**Poisson's ratio, shear modulus, formation energy and longitudinal speed of sound for a set of crystals that contain mercury**

Listed here are 8 crystals that contain mercury together with their Poisson's ratio, shear modulus, formation energy and longitudinal speed of sound, each calculated with PET-MAD-S 1.6 in UPET.

```
crystal       structure  Poisson's ratio  shear modulus (GPa)  formation energy (eV/atom)  longitudinal speed of sound (km/s)
LaTlHg2         Heusler             0.41                  9.4                     -0.4476                                 2.3
Cd2Hg2SeS3         Pmm2             0.39                 13.4                     -0.5183                                 3.4
CdHg2Te2S          P3m1             0.37                 12.1                     -0.3498                                 2.9
LaCdHg2         Heusler             0.37                 18.2                     -0.4909                                 2.8
MgHg4Se5          I-4m2             0.37                 13.2                     -0.4950                                 3.0
Hg3Te2Se           Imm2             0.37                 11.7                     -0.2222                                 2.7
Mg4Cd5HgTe10       C222             0.37                 10.9                     -0.7488                                 3.2
ZnHgSeS            P3m1             0.34                 20.2                     -0.5521                                 3.6
```

The highest formation energy in the table belongs to Hg3Te2Se, at -0.2222 eV/atom. The lowest belongs to Mg4Cd5HgTe10, at -0.7488 eV/atom. There is a general tendency for the longitudinal speed of sound to be lower in crystals whose formation energy is higher. The tendency does not hold for Cd2Hg2SeS3 and Mg4Cd5HgTe10. Although the formation energy of Cd2Hg2SeS3 is higher (-0.5183 eV/atom, compared with -0.7488 eV/atom), its longitudinal speed of sound of 3.4 km/s is higher than the 3.2 km/s of Mg4Cd5HgTe10.